In the table, 17 crystals of space group C2/m are given with their volume per atom, formation energy and density, which were obtained from PBEsol calculations in the unnamed code. No calculation is needed for the mean atomic mass, which is given by the formula.

| crystal | volume per atom (Å³) | formation energy (eV/atom) | mean atomic mass (u) | density (g/cm³) |
|---|---|---|---|---|
| SnPb3 | 29.20 | 0.00 | 185 | 10.5 |
| MgHg2 | 21.06 | -0.20 | 142 | 11.2 |
| Cd3Se4 | 24.61 | -0.38 | 93 | 6.3 |
| LuCN | 12.74 | -0.57 | 67 | 8.7 |
| CsNa3S2 | 28.37 | -1.03 | 44 | 2.6 |
| CrCo2Pd3O6 | 10.34 | -1.06 | 49 | 7.8 |
| Ti2FeSe2S2 | 15.59 | -1.12 | 53 | 5.7 |
| Ca2Mg4Te5S | 26.03 | -1.15 | 71 | 4.5 |
| Sc3Al2GaN6 | 10.08 | -1.37 | 29 | 4.7 |
| LaYSc8Ga2N12 | 11.90 | -1.50 | 37 | 5.2 |
| LaGa2Ag3O6 | 13.79 | -1.52 | 58 | 7.0 |
| Sc2Se3 | 23.40 | -1.67 | 65 | 4.6 |
| Sr4IrSbO8 | 14.23 | -2.19 | 57 | 6.6 |
| Mg5Sn2O7 | 12.35 | -2.19 | 34 | 4.5 |
| NaLiNb4O10 | 12.07 | -2.53 | 35 | 4.8 |
| La2AlGaO6 | 11.24 | -3.08 | 47 | 7.0 |
| Y2O3 | 13.48 | -3.63 | 45 | 5.6 |

For SnPb3, a volume per atom of 29.20 Å³ is calculated, which is the largest in the table. The smallest volume per atom is that of Sc3Al2GaN6, 10.08 Å³. In general, the volume per atom is larger where the mean atomic mass is higher. LuCN and CsNa3S2 go against this. Although the mean atomic mass of LuCN (67 u) is higher than that of CsNa3S2 (44 u), a smaller volume per atom is obtained for LuCN: 12.74 Å³ against 28.37 Å³. The tendency is also broken by CrCo2Pd3O6 and Mg5Sn2O7. With 49 u, the mean atomic mass of CrCo2Pd3O6 is higher than the 34 u of Mg5Sn2O7, whereas its volume per atom of 10.34 Å³ is smaller than the 12.35 Å³ of Mg5Sn2O7. Among the listed crystals, 7 contain oxygen. Their mean volume per atom is 12.50 Å³, against 20.30 Å³ for the others.